Calculation of surface energy and maximum atomic spin moment for films with (111) faces

The table lists the surface energy and maximum atomic spin moment of 8 films with (111) faces, as calculated at the PBEsol level with Quantum ESPRESSO.

| crystal | crystal structure | film | surface energy (J/m²) | max. spin moment of an atom (μB) |
|---|---|---|---|---|
| MnPt3(111) | Cu3Au type | 8.9 Å | 2.014 | 3.90 |
| CuRu3(111) | Cu3Au type | 8.6 Å | 2.179 | 0.37 |
| Co3Au(111) | Cu3Au type | 4.2 Å | 1.764 | 1.90 |
| Fe3Ge(111) | Cu3Au type | 4.1 Å | 1.866 | 2.33 |
| AlCo3(111) | Cu3Au type | 4.1 Å | 2.010 | 1.58 |
| Co(111) | fcc | 22.1 Å | 2.496 | 1.81 |
| K2MoCl6(111) | Fm-3m | 22.5 Å | 0.071 | 1.27 |
| FePd3(111) | Cu3Au type | 11.0 Å | 1.811 | 3.34 |

Of all entries, MnPt3(111) has the largest maximum atomic spin moment and CuRu3(111) the smallest, with 3.90 μB and 0.37 μB respectively. No clear relation between the maximum atomic spin moment and the surface energy is apparent in this table.